The following table covers 8 crystals that contain zirconium. Their volume per atom and density are not measured values but results of PBE calculations that I carried out with VASP.

| crystal | structure | volume per atom (Å³) | density (g/cm³) |
|---|---|---|---|
| KZrN | P4/nmm | 29.80 | 2.681 |
| Zr3SnSe | P4/mmm | 30.09 | 5.202 |
| Zr3AlN3 | P1 | 13.05 | 6.229 |
| Zr3B | Pm-3n | 18.33 | 6.443 |
| Zr4Ag | P-62m | 29.74 | 5.279 |
| Zr2TeSe | Pmmm | 29.39 | 5.495 |
| ZrBr3 | I4/mmm | 22.94 | 5.989 |
| Zr2B | antifluorite | 17.37 | 6.158 |

Crystals with a larger volume per atom mostly have a lower density. The tendency does not hold for Zr3SnSe and KZrN. The volume per atom is 30.09 Å³ for Zr3SnSe and 29.80 Å³ for KZrN, so it is larger for Zr3SnSe, whereas the density of Zr3SnSe (5.202 g/cm³) is higher than that of KZrN (2.681 g/cm³). Although the atoms of Zr3SnSe take up more room than those of KZrN, Zr3SnSe has the higher density, because its mean atomic mass is 94 u compared with 48 u.